### Table: degree of spin polarisation near the Fermi level and density of states near the Fermi level of crystals of two elements

We calculated degree of spin polarisation near the Fermi level and density of states near the Fermi level for 9 crystals of two elements. The method was r2SCAN and the program was the unnamed code. The results are collected in the table below.

```
crystal              degree of spin polarisation (%)  DOS within 0.2 eV of the Fermi level (states/eV per atom)
PrO2 (fluorite)                                  100                                                       1.58
Ni3Pd (Fm-3m)                                     73                                                       1.03
Fe3Ni2 (C2/m)                                     67                                                       0.82
CrPt3 (Cu3Au type)                                51                                                       1.25
Ti3Ni2 (P-3m1)                                    48                                                       0.79
ThFe2 (cubic Laves)                               28                                                       1.17
CoMo (P4/mmm)                                     25                                                       0.76
Fe3Ge (P6_3/mmc)                                  22                                                       0.53
MnB (I4_1/amd)                                     3                                                       0.29
```

The highest degree of spin polarisation near the Fermi level in this set belongs to PrO2, and the lowest degree of spin polarisation near the Fermi level belongs to MnB. Their values are 100 % and 3 %. Sorting the rows by degree of spin polarisation near the Fermi level reveals a pattern. Crystals whose degree of spin polarisation near the Fermi level is higher tend to have a density of states near the Fermi level that is higher, though not in every case. Ni3Pd and CrPt3 go against this tendency. Ni3Pd has the higher degree of spin polarisation near the Fermi level of the two (73 % and 51 %), but its density of states near the Fermi level of 1.03 states/eV per atom is lower than that of CrPt3, which is 1.25 states/eV per atom.